**Computed volume per atom and elastic constant C12 of crystals that contain mercury**

The table lists the volume per atom and elastic constant C12 of 17 crystals that contain mercury. All values were calculated with Stillinger-Weber in LAMMPS 22 Jul 2025.

| crystal | structure | volume per atom (Å³) | C12 (GPa) |
|---|---|---|---|
| HgCdTe2 | P-4m2 | 33.84 | 26.3 |
| Hg3Te2S | I-4m2 | 30.58 | 33.7 |
| Hg5Te4Se | I-4 | 32.51 | 33.9 |
| Cd2Hg3Te2Se3 | R3m | 30.24 | 34.4 |
| Cd4HgSe2S3 | R3m | 26.02 | 35.2 |
| Hg5Te3Se2 | R3m | 31.40 | 35.5 |
| HgCdSe2 | R3m | 27.91 | 36.1 |
| Cd3HgSe2S2 | P3m1 | 26.29 | 38.6 |
| Hg3TeS2 | I-4m2 | 27.66 | 40.7 |
| Hg4TeS3 | P-4m2 | 26.99 | 42.4 |
| Hg5SeS4 | I-4m2 | 25.70 | 42.6 |
| CdHg7Te2S6 | P3m1 | 26.90 | 45.4 |
| ZnHg6S7 | I-4m2 | 24.28 | 47.2 |
| Hg6SeS5 | P3m1 | 25.59 | 51.5 |
| Zn6Hg2SeS7 | P3m1 | 21.47 | 63.6 |
| ZnHgS2 | P6_3mc | 22.32 | 67.3 |
| Zn5Hg3S8 | P3m1 | 21.68 | 67.7 |

- At the two ends of the range of elastic constant C12 stood Zn5Hg3S8 with 67.7 GPa and HgCdTe2 with 26.3 GPa.
- In most pairs of crystals, the one with the larger volume per atom had the lower elastic constant C12.
- Hg3TeS2 and Cd4HgSe2S3 did not fit this. The volume per atom of Hg3TeS2 was larger (27.66 Å³ against 26.02 Å³), but its elastic constant C12, 40.7 GPa, was higher than the 35.2 GPa of Cd4HgSe2S3.
- Likewise, Hg5Te3Se2 had a larger volume per atom than Cd2Hg3Te2Se3, 31.40 Å³ compared with 30.24 Å³. Its elastic constant C12, at 35.5 GPa, was nevertheless higher than the 34.4 GPa recorded for Cd2Hg3Te2Se3.
- The 4 crystals that contain zinc had a mean elastic constant C12 of 61.5 GPa, the others one of 38.2 GPa.

These calculations did not show whether all of these crystals can be made, and some of them exist only on paper.